**On the density, shear modulus and elastic constant C44 of crystals of space group P3m1 that contain nitrogen**

Calculations with MACE-MPA-0 in MACE 0.3.16 gave the density, shear modulus and elastic constant C44 of 8 crystals of space group P3m1 that contain nitrogen, which are collected in the table below.

| crystal | density (g/cm³) | shear modulus (GPa) | C44 (GPa) |
|---|---|---|---|
| Ti2NbCN2 | 6.223 | 162 | 194.08 |
| GaAlN2 | 4.622 | 105 | 90.01 |
| TiMoCN | 6.935 | 116 | 85.59 |
| Sc2AlInN4 | 4.312 | 54 | 61.55 |
| Al5InPN5 | 3.796 | 61 | 46.45 |
| Ga6AsN5 | 5.928 | 57 | 44.40 |
| Al5InAsN5 | 4.195 | 51 | 36.89 |
| Al5InSbN5 | 4.469 | 41 | 24.08 |

The table showed a tendency for the shear modulus to be higher in crystals where the elastic constant C44 was higher. One exception was GaAlN2, whose elastic constant C44 of 90.01 GPa was higher than the 85.59 GPa of TiMoCN, while its shear modulus, 105 GPa, was lower than that of TiMoCN, 116 GPa. The series Al5InPN5 46.45 GPa, Al5InAsN5 36.89 GPa, Al5InSbN5 24.08 GPa differed only in one element, taken from successive rows of the same group, and showed a drop in elastic constant C44 at each step.